Below are maximum atomic spin moment, density of states near the Fermi level and work function for 11 films with (110) faces, as obtained from calculations with PBEsol in SIESTA 5.4.2. Structures used here come from an earlier relaxation with PBE.

```json
[
  {"crystal": "Co2PdPt(110)", "crystal structure": "Pmmm", "film": "6.5 Å", "max. spin moment of an atom (μB)": 2.01, "DOS within 0.2 eV of the Fermi level (states/eV per atom)": 1.2, "work function (eV)": 5.1},
  {"crystal": "MnGaFePt(110)", "crystal structure": "F-43m", "film": "6.3 Å", "max. spin moment of an atom (μB)": 3.86, "DOS within 0.2 eV of the Fermi level (states/eV per atom)": 1.2, "work function (eV)": 4.6},
  {"crystal": "CoNiCu(110)", "crystal structure": "I4mm", "film": "3.5 Å", "max. spin moment of an atom (μB)": 1.89, "DOS within 0.2 eV of the Fermi level (states/eV per atom)": 1.1, "work function (eV)": 4.7},
  {"crystal": "FeNi(110)", "crystal structure": "P4/mmm", "film": "7.1 Å", "max. spin moment of an atom (μB)": 2.98, "DOS within 0.2 eV of the Fermi level (states/eV per atom)": 1.1, "work function (eV)": 4.4},
  {"crystal": "AlFe(110)", "crystal structure": "CsCl type", "film": "10.2 Å", "max. spin moment of an atom (μB)": 2.05, "DOS within 0.2 eV of the Fermi level (states/eV per atom)": 1.0, "work function (eV)": 4.5},
  {"crystal": "MnFeNi2(110)", "crystal structure": "P4/mmm", "film": "3.7 Å", "max. spin moment of an atom (μB)": 3.92, "DOS within 0.2 eV of the Fermi level (states/eV per atom)": 1.0, "work function (eV)": 4.3},
  {"crystal": "VAu4(110)", "crystal structure": "I4/m", "film": "4.6 Å", "max. spin moment of an atom (μB)": 2.36, "DOS within 0.2 eV of the Fermi level (states/eV per atom)": 0.9, "work function (eV)": 5.0},
  {"crystal": "CoNi2Cu3(110)", "crystal structure": "Pmmm", "film": "8.2 Å", "max. spin moment of an atom (μB)": 1.81, "DOS within 0.2 eV of the Fermi level (states/eV per atom)": 0.9, "work function (eV)": 5.0},
  {"crystal": "Mn2ZnAl(110)", "crystal structure": "P4/mmm", "film": "5.8 Å", "max. spin moment of an atom (μB)": 3.49, "DOS within 0.2 eV of the Fermi level (states/eV per atom)": 0.8, "work function (eV)": 4.1},
  {"crystal": "Fe3Co2Ni(110)", "crystal structure": "P4/mmm", "film": "8.1 Å", "max. spin moment of an atom (μB)": 2.95, "DOS within 0.2 eV of the Fermi level (states/eV per atom)": 0.7, "work function (eV)": 4.7},
  {"crystal": "MnPtSb(110)", "crystal structure": "half-Heusler", "film": "11.0 Å", "max. spin moment of an atom (μB)": 4.28, "DOS within 0.2 eV of the Fermi level (states/eV per atom)": 0.4, "work function (eV)": 4.4}
]
```

The work function ranges from 4.1 eV for Mn2ZnAl(110) to 5.1 eV for Co2PdPt(110). The data show a tendency for work function to decrease as maximum atomic spin moment increases: entries with a larger maximum atomic spin moment mostly have a smaller work function. The tendency does not hold for MnPtSb(110) compared with Mn2ZnAl(110). With maximum atomic spin moment values of 4.28 μB and 3.49 μB, their work functions are 4.4 eV and 4.1 eV, so the work function of MnPtSb(110) is larger. Of the crystals listed, 4 contain manganese. Their mean work function is 4.3 eV, against 4.8 eV for the others.